Point defects in crystals that contain tin compared by distance to the site's neighbours, change in volume per atom and density of states near the Fermi level

The table below lists the calculated distance to the site's neighbours, change in volume per atom and density of states near the Fermi level of 14 point defects in crystals that contain tin. All values were obtained with PBEsol in VASP 6.6.1.

| crystal | crystal structure | defect | mean distance to neighbours (Å) | change in volume (%) | DOS within 0.4 eV of the Fermi level (states/eV per atom) |
|---|---|---|---|---|---|
| Si2GeSnC2 | I-4m2 | As-doped, cell of 30 atoms | 1.9966 | -1.7 | 0.132 |
| SnGeSiC | P6_3mc | In-doped, cell of 32 atoms | 2.5263 | 1.5 | 0.136 |
| Si5GeSn2 | R3m | P-doped, cell of 32 atoms | 2.4166 | -0.4 | 0.139 |
| Si7Sn | P3m1 | As-doped, cell of 32 atoms | 2.4303 | -1.4 | 0.149 |
| Si2GeSn | P3m1 | 11.1% Bi | 2.6794 | 0.8 | 0.153 |
| Si7Sn3 | I-4m2 | 6.67% Al | 2.6096 | -0.6 | 0.172 |
| Sn | P6_3/mmc | Sb-doped, cell of 36 atoms | 2.8864 | 0.4 | 0.248 |
| SiSn | R-3m | 25% Al | 2.5947 | -5.5 | 0.258 |
| Si3Ge2SnC2 | Pmm2 | P-doped, cell of 32 atoms | 2.2967 | 4.1 | 0.283 |
| SiGe3Sn4 | P3m1 | 25% In, +3% biaxial strain in the (0001) plane | 2.7159 | 0.7 | 0.302 |
| TiCo2Sn | Heusler | In-doped, cell of 32 atoms | 2.6161 | -0.1 | 0.557 |
| RuSn2 | I4/mcm | Pt-doped, cell of 24 atoms | 2.8290 | 0.7 | 0.588 |
| Nb3Sn | Pm-3n | As-doped, cell of 32 atoms | 2.8518 | -1.1 | 1.084 |
| Ti3Sn | P6_3/mmc | Cd-doped, cell of 24 atoms | 2.9128 | -0.2 | 1.196 |

There is a general tendency for the distance to the site's neighbours to be larger in crystals whose density of states near the Fermi level is higher. Against this trend, P-doped Si3Ge2SnC2 has a higher density of states near the Fermi level than Si2GeSn with 11.1% Bi (0.283 states/eV per atom versus 0.153 states/eV per atom), and still the distance to the site's neighbours of P-doped Si3Ge2SnC2 is smaller: 2.2967 Å against 2.6794 Å. The highest density of states near the Fermi level in the table belongs to Cd-doped Ti3Sn, at 1.196 states/eV per atom, and the lowest to As-doped Si2GeSnC2, at 0.132 states/eV per atom.